This table gives calculated values of the formation energy, density and volume per atom for 15 crystals of space group P6_222, obtained with MACE-MPA-0 in MACE.

| crystal | formation energy (eV/atom) | density (g/cm³) | volume per atom (Å³) |
|---|---|---|---|
| MoPb2 | 0.75 | 12.52 | 22.555 |
| WPb2 | 1.10 | 14.92 | 22.187 |
| LaAl2P | -0.44 | 4.27 | 21.762 |
| MoSn2 | 0.22 | 9.40 | 19.640 |
| Mg2Pt | -0.68 | 7.05 | 19.138 |
| Mg2Ni | -0.17 | 3.43 | 17.318 |
| GeO2 | -1.74 | 3.45 | 16.765 |
| NbGe2 | -0.37 | 8.08 | 16.316 |
| MoGe2 | -0.13 | 8.66 | 15.422 |
| CaSO4 | -2.38 | 2.46 | 15.323 |
| VAs2 | -0.08 | 7.36 | 15.091 |
| VGe2 | -0.16 | 7.42 | 14.639 |
| MoSi2 | -0.48 | 6.25 | 13.472 |
| VSi2 | -0.49 | 4.70 | 12.624 |
| MoC2 | 1.24 | 7.39 | 8.981 |

The density ranges from 2.46 g/cm³ for CaSO4 to 14.92 g/cm³ for WPb2. In most of the table, where the density is higher, the formation energy is higher as well. The tendency does not hold for Mg2Pt and Mg2Ni. The density of Mg2Pt, 7.05 g/cm³, is higher than that of Mg2Ni, 3.43 g/cm³, but its formation energy, -0.68 eV/atom, is lower than the -0.17 eV/atom of Mg2Ni. The tendency is also broken by MoSn2 and MoC2. Although the density of MoSn2 is higher, at 9.40 g/cm³ against 7.39 g/cm³, its formation energy of 0.22 eV/atom is lower than the 1.24 eV/atom of MoC2. The density hardly differs between Mg2Ni and GeO2, 3.43 g/cm³ against 3.45 g/cm³, whereas the formation energy differs clearly, -0.17 eV/atom against -1.74 eV/atom.